# Maximum shift of a host atom, defect formation energy and outward shift of the neighbours for point defects in crystals that contain hafnium

The calculations covered 10 point defects in crystals that contain hafnium. They were done in SevenNet with SevenNet-0. The table records the maximum shift of a host atom, defect formation energy and outward shift of the neighbours for each.

```
crystal,crystal structure,defect,max. shift of a host atom (Å),defect formation energy (eV),mean outward shift of neighbours (Å)
ZrHfGe2O8,I-4,"Zr-on-Ge antisite (site 1 of 2), cell of 24 atoms",0.2,-4.31,0.201
HfTi3O8,Cmmm,"O vacancy (site 1 of 3), cell of 23 atoms",0.4,4.59,0.294
Zr3HfO8,Pmm2,"Zr vacancy (site 1 of 2), cell of 23 atoms",0.4,15.21,0.344
ZrHfO4,Pc,"O vacancy (site 4 of 4), cell of 23 atoms",0.1,6.59,0.027
MgHf2ZnO6,R3,"Mg vacancy, cell of 39 atoms",0.2,7.14,0.200
Hf2AlPt2Sb,I-42d,"Sb-on-Al antisite, cell of 24 atoms",0.1,0.29,0.097
Hf3TaNb2C6,P-3m1,"Hf vacancy (site 2 of 2), cell of 35 atoms",0.1,5.73,0.072
Hf3TiN4,Pmm2,"Hf vacancy (site 1 of 3), cell of 31 atoms",0.1,3.68,0.079
Hf2SnC,P6_3/mmc,"Hf vacancy, cell of 31 atoms",0.1,3.73,0.136
HfTaNbC3,P3m1,"Hf vacancy, cell of 23 atoms",0.1,5.32,0.067
```

The largest outward shift of the neighbours belonged to the Zr vacancy in Zr3HfO8. It came to 0.344 Å. The smallest belonged to the O vacancy in ZrHfO4, at 0.027 Å. A larger maximum shift of a host atom generally went with a larger outward shift of the neighbours. This was a tendency, not a strict rule. Among the crystals that contain oxygen, 5 in all, the outward shift of the neighbours averaged 0.213 Å. The remaining crystals averaged 0.090 Å.

The defects carried no charge. Their energies assumed atoms were exchanged with the pure elements.